Calculated electron affinity and minimum direct gap of films with (110) faces

Below are electron affinity and minimum direct gap for 9 films with (110) faces, as obtained from calculations with HISS in the unnamed code. The geometries were taken from a previous relaxation with HSE06.

```
crystal        crystal structure    film  electron affinity (eV)  minimum direct gap (eV)
CdSn4Se5(110)               I4/m  13.2 Å                   3.584                      1.3
Ga2GeTe(110)               I-42d  12.6 Å                   3.830                      1.6
MgHgTe2(110)               I-42d  13.7 Å                   3.764                      2.3
CuBSe2(110)                I-42d   5.6 Å                   4.087                      2.3
Cu2SiS3(110)              Cmc2_1  16.3 Å                   3.458                      3.4
Ti3Pb2O8(110)               C2/m   5.3 Å                   2.156                      4.9
ZnCN2(110)                 I-42d  12.4 Å                   2.244                      5.5
Ca2Ge3O8(110)               C2/m  10.3 Å                   2.605                      5.8
ZrO2(110)                 P2_1/c   7.3 Å                   1.473                      6.2
```

Of all entries, CuBSe2(110) shows the largest electron affinity (4.087 eV) and ZrO2(110) the smallest (1.473 eV). Crystals with a larger minimum direct gap tend to have a smaller electron affinity. The tendency does not hold for CuBSe2(110) compared with CdSn4Se5(110). With minimum direct gap values of 2.3 eV and 1.3 eV, their electron affinities are 4.087 eV and 3.584 eV, so the electron affinity of CuBSe2(110) is larger. The 3 crystals that contain oxygen have a mean electron affinity of 2.078 eV. For the others the mean is 3.494 eV.